Volume per atom and formation energy of crystals that contain zirconium

For 13 crystals that contain zirconium I computed the volume per atom and formation energy with MACE-MPA-0. The calculations were carried out in MACE, and the table summarizes the results. The mean atomic mass column requires no calculation, as it is determined by the formula of each crystal.

```
crystal	volume per atom (Å³)	mean atomic mass (u)	formation energy (eV/atom)
Zr2Fe (I4/mcm)	18.5	79	-0.14
ZrHfCo2Ni2Si4 (C222)	13.6	62	-0.78
ZrHf2C3 (P-3m1)	12.8	81	-0.98
ZrSeS (I2_12_12_1)	33.7	67	-1.13
Ba3Zr2S7 (I4/mmm)	27.1	68	-1.86
ZrSnPb2O6 (Amm2)	14.7	72	-2.06
ZrNbSnO6 (P3m1)	11.6	44	-2.52
ZrNbO4 (P-4m2)	11.3	41	-2.95
Sr3Zr2SnO9 (Cmmm)	14.5	47	-3.02
SrZrAl2O6 (Imm2)	10.7	33	-3.17
Zr2HfNbO8 (I-42m)	11.5	48	-3.30
Sr3ZrHfO7 (I4mm)	15.2	54	-3.35
Zr2HfO6 (P-3m1)	11.3	51	-3.52
```

Crystals with a larger volume per atom tend to have a higher mean atomic mass as well, although the trend is not strict. The trend breaks down for ZrSeS relative to ZrHf2C3. Its volume per atom is larger, at 33.7 Å³ against 12.8 Å³, but its mean atomic mass is lower, at 67 u against 81 u.

The mean volume per atom is 12.6 Å³ among the 8 crystals that contain oxygen and 21.1 Å³ among those that do not. I find a clear difference in mean atomic mass between ZrSnPb2O6 and Sr3Zr2SnO9, 72 u against 47 u, even though their volumes per atom are close at 14.7 Å³ and 14.5 Å³.